The table lists the density and mean nearest-neighbour distance of 8 crystals of three elements, calculated with PET-MAD-S 1.6+D3(BJ) in UPET. Unlike the other columns, the mean atomic mass requires no calculation beyond the formula.

```
crystal            density (g/cm³)  mean atomic mass (u)  mean nearest-neighbour distance (Å)
BiSb5Te9 (Cm)                 6.55                131.08                               3.0226
LaClO (P4/nmm)                5.48                 63.45                               2.6400
Cd5Se4S (I-4m2)               5.47                 91.00                               2.6102
Cd3SeS2 (P3m1)                5.11                 80.05                               2.5479
ZrNCl (R-3m)                  4.48                 46.89                               2.3365
AlIn3N4 (C2/m)                7.78                 53.43                               2.1787
MgMoN2 (P6_3/mmc)             6.48                 37.07                               2.1164
Cs2GeF6 (Fm-3m)               4.25                 50.27                               2.1117
```

- A higher mean atomic mass tends to go with a larger mean nearest-neighbour distance in this table.
- Cd5Se4S departs from this tendency: its mean atomic mass is higher than that of LaClO (91.00 u against 63.45 u), yet its mean nearest-neighbour distance is smaller (2.6102 Å against 2.6400 Å).
- Of all entries, BiSb5Te9 reaches the largest mean nearest-neighbour distance (3.0226 Å), while Cs2GeF6 shows the smallest (2.1117 Å).